For 9 point defects in crystals that contain mercury, we calculated defect formation energy and density of states near the Fermi level with PBE, using Quantum ESPRESSO. The results are given in the following table.

| crystal | crystal structure | defect | defect formation energy (eV) | DOS within 0.4 eV of the Fermi level (states/eV per atom) |
|---|---|---|---|---|
| LiHg3 | P6_3/mmc | Li-on-Hg antisite, cell of 24 atoms | -0.8 | 0.3 |
| BaHg | CsCl type | Hg vacancy, cell of 31 atoms | 1.2 | 0.8 |
| Hg | P6/mmm | O interstitial, cell of 28 atoms | 0.4 | 0.2 |
| MnHg | CsCl type | Mn-on-Hg antisite, cell of 32 atoms | 0.0 | 0.7 |
| Zr4CuHg | P4/mmm | Cu-on-Hg antisite, cell of 24 atoms | 0.4 | 0.9 |
| Hg2PBr | R3m | Hg vacancy (3-fold site), cell of 27 atoms | 1.4 | 0.2 |
| Hg4Pt | Im-3m | Hg vacancy, cell of 24 atoms | 0.8 | 0.3 |
| MgHg2 | I4/mmm | Hg vacancy, cell of 26 atoms | 0.3 | 0.4 |
| Ti3Hg | Pm-3n | Hg vacancy, cell of 31 atoms | 2.9 | 1.3 |

In this table, the density of states near the Fermi level and the defect formation energy show no clear relation to each other. The defect energies are for neutral defects, with atoms exchanged with the pure elements.